# Calculated values of volume per atom and density for crystals of space group Pa-3

This table collects calculated values of volume per atom and density for 12 crystals of space group Pa-3. The calculations used MACE-MPA-0 as implemented in MACE. The mean atomic mass is not a result of the calculations. It follows directly from the formula.

| crystal | volume per atom (Å³) | density (g/cm³) | mean atomic mass (u) |
|---|---|---|---|
| PtBi2 | 26.6 | 12.74 | 204.3 |
| SnTe2 | 36.9 | 5.61 | 124.6 |
| FeTe2 | 20.3 | 8.47 | 103.7 |
| MnTe2 | 25.0 | 6.86 | 103.4 |
| VTe2 | 25.6 | 6.63 | 102.0 |
| SnS2 | 21.9 | 4.62 | 60.9 |
| SnP2 | 21.4 | 4.66 | 60.2 |
| RuS2 | 15.3 | 5.97 | 55.1 |
| ZnS2 | 18.3 | 3.91 | 43.2 |
| CoS2 | 13.5 | 5.03 | 41.0 |
| NiP2 | 13.6 | 4.90 | 40.2 |
| SiO2 | 7.5 | 4.44 | 20.0 |

As a rule, a higher mean atomic mass goes with a larger volume per atom, though the rule need not hold for every pair. FeTe2 and VTe2 form an exception. The mean atomic mass of FeTe2 (103.7 u) is higher than that of VTe2 (102.0 u). Even so, the volume per atom of FeTe2 (20.3 Å³) is smaller than that of VTe2 (25.6 Å³). The volume per atom ranges from 7.5 Å³ for SiO2 to 36.9 Å³ for SnTe2.